### Calculated volume per atom and density of crystals of space group P-3m1

This table gives volume per atom and density for 10 crystals of space group P-3m1. The values are not measured. They were calculated with r2SCAN, using VASP. Unlike the other columns, the mean atomic mass is fixed by the formula and needs no calculation.

| crystal | volume per atom (Å³) | density (g/cm³) | mean atomic mass (u) |
|---|---|---|---|
| CaGa2H2 | 14.288 | 4.2 | 36 |
| Cs3Sb2I9 | 47.349 | 4.5 | 127 |
| InBP2 | 17.259 | 4.5 | 47 |
| BaMg2N2 | 15.658 | 4.5 | 43 |
| Li2LaYCu4P4 | 15.545 | 5.5 | 52 |
| TiNb | 17.893 | 6.5 | 70 |
| Al3CoRu2 | 12.666 | 7.5 | 57 |
| Hf2SiN4 | 13.278 | 7.9 | 63 |
| Hf4Ti2CN5 | 11.056 | 11.2 | 74 |
| Ta5AlC6 | 10.923 | 12.7 | 84 |

Among these crystals, the volume per atom ranges from 10.923 Å³ for Ta5AlC6 to 47.349 Å³ for Cs3Sb2I9. Crystals with a higher density mostly have a smaller volume per atom. This is a tendency, not a strict rule. Compare TiNb and CaGa2H2. TiNb has the higher density, 6.5 g/cm³ against 4.2 g/cm³. Its volume per atom, however, is larger: 17.893 Å³ against 14.288 Å³. TiNb is denser than CaGa2H2 even though its volume per atom is larger. The reason is that its atoms are heavier on average: the mean atomic mass is 70 u for TiNb and 36 u for CaGa2H2. Density is the mean atomic mass divided by the volume per atom, so the heavier atoms outweigh the larger volume.